This entry collects lattice parameter a and effective electron mass for 11 crystals of space group Pmm2 that contain oxygen. The values come from SCAN calculations carried out in VASP.

| crystal | a (Å) | electron mass (mₑ) |
|---|---|---|
| KScZr2O6 | 4.05 | 2.6 |
| KHf2BiO6 | 4.06 | 1.2 |
| BaHf2PbO6 | 4.13 | 0.9 |
| KLaZr2O6 | 4.11 | 0.7 |
| BaSrTi2O6 | 3.94 | 0.7 |
| SnPbBi2O6 | 3.74 | 0.6 |
| HfPbBi2O6 | 3.72 | 0.6 |
| ZrPbBi2O6 | 3.72 | 0.6 |
| TiPbBi2O6 | 3.66 | 0.6 |
| KLuZr2O6 | 3.59 | 0.5 |
| MgZn3O4 | 3.23 | 0.2 |

- Crystals with a larger effective electron mass generally have a larger lattice parameter a as well, though not without exception.
- KScZr2O6 does not follow this pattern: its effective electron mass is larger than that of BaHf2PbO6 (2.6 mₑ against 0.9 mₑ), yet its lattice parameter a is smaller (4.05 Å against 4.13 Å).
- In terms of lattice parameter a, BaHf2PbO6 comes top with 4.13 Å and MgZn3O4 bottom with 3.23 Å.